Here are 10 films with (010) faces. We calculated their surface energy and band gap with r2SCAN+rVV10, using the unnamed code.

| crystal | crystal structure | film | surface energy (J/m²) | band gap (eV) |
|---|---|---|---|---|
| LaTaO4(010) | P2/c | 17.0 Å | 0.9 | 4.4 |
| Pb3SeS2(010) | Immm | 6.0 Å | 0.3 | 1.9 |
| SrW2O6(010) | C2/m | 13.2 Å | 1.2 | 1.7 |
| AlGaIn3P5(010) | Cm | 6.0 Å | 1.0 | 0.9 |
| ZnSnAsP(010) | Cc | 12.2 Å | 0.9 | 0.7 |
| HgP4(010) | P2_1/c | 7.8 Å | 0.9 | 0.6 |
| InMoO4(010) | Cmmm | 10.2 Å | 1.0 | 0.0 |
| Ni2SiGe(010) | Pmc2_1 | 5.6 Å | 2.4 | 0.0 |
| NiPtSiGe(010) | P2_1/m | 3.5 Å | 1.4 | 0.0 |
| NiPdSiGe(010) | P2_1/m | 6.9 Å | 1.8 | 0.0 |

Now compare the band gap with the surface energy. A larger band gap mostly comes with a lower surface energy. But look at SrW2O6(010) and HgP4(010). SrW2O6(010) has the larger band gap, 1.7 eV against 0.6 eV. Yet its surface energy is higher: 1.2 J/m² against 0.9 J/m².